Overview of films that contain indium with calculated electron affinity, ionisation energy and minimum direct gap

Below are 7 films that contain indium, each with its electron affinity, ionisation energy and minimum direct gap as calculated with r2SCAN+D3(BJ) in the unnamed plane-wave code. Before these calculations, we relax all crystal structures with PBEsol.

| crystal | crystal structure | film | electron affinity (eV) | ionisation energy (eV) | minimum direct gap (eV) |
|---|---|---|---|---|---|
| Ga3In2As5(11-20) | R3m | 4.1 Å | 3.58 | 5.41 | 2.045 |
| AlIn2Sb2As(100) | Imm2 | 8.8 Å | 3.85 | 4.94 | 1.222 |
| Ga2In3As2P3(11-20) | R3m | 8.2 Å | 3.89 | 5.34 | 1.621 |
| AlGa2In3As3P3(010) | Cm | 18.3 Å | 3.99 | 5.09 | 1.281 |
| AlGaIn2As3P(010) | Cm | 10.3 Å | 4.17 | 5.34 | 1.476 |
| GaInN2(010) | Cm | 8.4 Å | 4.56 | 5.65 | 1.091 |
| AlIn4As3P2(100) | I-4m2 | 6.3 Å | 4.64 | 5.25 | 1.135 |

Ga3In2As5(11-20) has the largest minimum direct gap in the table, at 2.045 eV, and GaInN2(010) the smallest, at 1.091 eV. A larger minimum direct gap tends to go with a smaller electron affinity in this table. Counter to this tendency, the electron affinity of AlGaIn2As3P(010) (4.17 eV) is larger than that of AlIn2Sb2As(100) (3.85 eV), even though the minimum direct gap of AlGaIn2As3P(010) is larger (1.476 eV vs 1.222 eV). Among the 4 crystals that contain aluminium, the mean minimum direct gap is 1.278 eV, against 1.586 eV for all other entries.